Crystals that contain tungsten: minimum direct gaps

The table lists minimum direct gaps for 13 crystals that contain tungsten, calculated with PBE in CP2K. All structures were first relaxed with rev-vdW-DF2 and then used as input. Unlike the other columns, the mean atomic mass does not come from the calculations but from the formula.

| crystal | structure | mean atomic mass (u) | minimum direct gap (eV) |
|---|---|---|---|
| WMo3Se8 | P-6m2 | 91.95 | 1.30 |
| HgWTeO6 | P-42_1m | 67.56 | 2.52 |
| WMoSeS3 | P3m1 | 75.82 | 1.58 |
| W4Te7Se | P3m1 | 142.29 | 0.66 |
| HgWSO6 | P-42_1m | 56.94 | 1.77 |
| WMoTe4 | Cm | 131.70 | 0.98 |
| W2SeS3 | P3m1 | 90.47 | 1.37 |
| WO2F2 | Pmc2_1 | 50.77 | 2.99 |
| WSiGeO6 | P2 | 42.28 | 2.87 |
| W2Te3S | P3m1 | 130.42 | 0.42 |
| WMoTe4 | Pmmn | 131.70 | 0.81 |
| WMo3Te7Se | P3m1 | 120.32 | 0.61 |
| W4Te5Se3 | Pm | 134.19 | 0.93 |

The data show a tendency for minimum direct gap to decrease as mean atomic mass increases: entries with a higher mean atomic mass mostly have a smaller minimum direct gap. The tendency does not hold for W4Te5Se3 compared with W2Te3S. With mean atomic mass values of 134.19 u and 130.42 u, their minimum direct gaps are 0.93 eV and 0.42 eV, so the minimum direct gap of W4Te5Se3 is larger. The mean minimum direct gap is 2.54 eV among the 4 crystals that contain oxygen and 0.96 eV among the rest. The minimum direct gap ranges from 0.42 eV for W2Te3S to 2.99 eV for WO2F2.